I ran TPSS calculations in VASP on 13 films with (110) faces, and the table below collects their electron affinity, ionisation energy and band gap. The geometries come from an earlier relaxation with PBE.

```
crystal	crystal structure	film	electron affinity (eV)	ionisation energy (eV)	band gap (eV)
Li2BrCl(110)	P4/mmm	5.3 Å	1.45	7.1	5.6
NbN(110)	I4_1md	7.2 Å	2.50	2.7	0.2
MgSiN2(110)	I-42d	9.8 Å	2.61	5.3	2.7
RbAu(110)	CsCl type	8.9 Å	2.62	3.6	1.0
Li3Sb(110)	Fm-3m	13.9 Å	2.75	3.9	1.2
GaSb(110)	zinc blende	8.8 Å	3.98	4.5	0.6
Pb2TeS(110)	P4/mmm	9.5 Å	4.03	4.4	0.4
SiS2(110)	I-42d	13.4 Å	4.23	6.9	2.6
AlP(110)	zinc blende	11.7 Å	4.42	5.8	1.4
V2Cd2O7(110)	C2/m	16.6 Å	4.53	7.2	2.6
ZnSiP2(110)	I-42d	17.2 Å	4.57	5.6	1.0
HgSe(110)	zinc blende	11.1 Å	4.94	5.3	0.4
TiO2(110)	rutile	13.1 Å	5.25	7.4	2.2
```

I see a tendency for a larger band gap to go with a higher ionisation energy. It is not without exceptions. I note an exception in Li3Sb(110) and HgSe(110). The band gap is 1.2 eV for Li3Sb(110) and 0.4 eV for HgSe(110), and the ionisation energy is 3.9 eV and 5.3 eV, so the ionisation energy of Li3Sb(110) is lower. I find another exception in MgSiN2(110) and TiO2(110): MgSiN2(110) has the larger band gap of the two (2.7 eV versus 2.2 eV) and still shows a lower ionisation energy (5.3 eV versus 7.4 eV). The largest band gap in the table belongs to Li2BrCl(110), at 5.6 eV, and the smallest to NbN(110), at 0.2 eV.